Point defects in crystals that contain oxygen: distance to the site's neighbours, substitution energy and change in volume per atom

This table brings together 7 point defects in crystals that contain oxygen and their distance to the site's neighbours, substitution energy and change in volume per atom. The numbers come from SG4 calculations run in VASP 6.6.1.

| crystal | crystal structure | defect | mean distance to neighbours (Å) | substitution energy (eV) | change in volume (%) |
|---|---|---|---|---|---|
| ZrGeO4 | I4_1/a | Si-doped, cell of 24 atoms | 1.6719 | -2.94 | -1.4 |
| ZrO2 | P2_1/c | Ce-doped, cell of 24 atoms | 2.2618 | 0.77 | 2.8 |
| BaTiO3 | Amm2 | Y-doped, cell of 40 atoms | 2.7339 | -0.27 | -2.0 |
| Y2CN2O2 | P6_3/mmc | Si-doped, cell of 42 atoms | 1.5808 | 1.94 | 1.8 |
| ZrSiO4 | I4_1/amd | Ge-doped, cell of 36 atoms | 1.7318 | 3.67 | 1.3 |
| SrSiO3 | cubic perovskite | Bi-doped, cell of 40 atoms | 2.2785 | 6.88 | 16.5 |
| Sc2Si2O7 | C2/m | Lu-doped, cell of 33 atoms | 2.2276 | -0.13 | 1.3 |

Of all the crystals in the table, Bi-doped SrSiO3 has the largest change in volume per atom at 16.5 %, while Y-doped BaTiO3 has the smallest change in volume per atom at -2.0 %. A higher substitution energy mostly goes with a larger change in volume per atom here, although the trend is not strict. Ge-doped ZrSiO4 goes against this: its substitution energy is higher than that of Ce-doped ZrO2 (3.67 eV against 0.77 eV), yet its change in volume per atom is smaller (1.3 % against 2.8 %). Taking the 3 crystals that contain silicon on their own, their change in volume per atom averages 6.4 %. For the remaining crystals the mean is 0.3 %.

The defects are neutral, and their energies are given for atoms exchanged with the pure elements.